The table below lists density of states near the Fermi level and work function for 17 films that contain hafnium. All values were calculated at the r2SCAN level with VASP.

| crystal | crystal structure | film | DOS within 0.2 eV of the Fermi level (states/eV per atom) | work function (eV) |
|---|---|---|---|---|
| Hf2TiC3(110) | I4/mmm | 6.8 Å | 0.2 | 3.96 |
| HfTa2C3(001) | I4/mmm | 13.5 Å | 0.3 | 3.56 |
| Hf3CN2(001) | Immm | 14.5 Å | 0.3 | 2.83 |
| HfP(11-20) | P6_3/mmc | 5.4 Å | 0.4 | 4.06 |
| Hf2TiN3(100) | P2_1/m | 10.8 Å | 0.4 | 3.94 |
| HfTiMo2Si4(100) | C2/m | 12.5 Å | 0.4 | 3.92 |
| ZrHf4N5(010) | Immm | 9.0 Å | 0.4 | 2.09 |
| HfTi2CN2(10-10) | P-3m1 | 5.4 Å | 0.5 | 4.08 |
| Hf2CN(11-20) | R-3m | 4.8 Å | 0.5 | 3.40 |
| HfSi(100) | Pnma | 10.2 Å | 0.5 | 2.69 |
| Hf4CN3(010) | C2/m | 8.0 Å | 0.5 | 3.37 |
| ZrHfN(100) | Cmmm | 15.0 Å | 0.6 | 3.59 |
| Hf2Si(100) | I4/mcm | 9.8 Å | 0.6 | 2.94 |
| HfNi2Si(001) | Pmma | 12.1 Å | 0.7 | 4.02 |
| HfTi3N2(010) | Amm2 | 3.5 Å | 0.8 | 3.76 |
| HfCr2(10-10) | P6_3/mmc | 8.6 Å | 1.1 | 3.65 |
| SrHf5(110) | P2/m | 11.1 Å | 1.2 | 2.87 |

HfTi2CN2(10-10) has the largest work function in this set (4.08 eV). The smallest value is that of ZrHf4N5(010) (2.09 eV). No clear dependence of the work function on the density of states near the Fermi level can be read from the table. Splitting the table by whether the crystals contain titanium gives mean work functions of 3.93 eV for those 5 crystals and 3.26 eV for the others.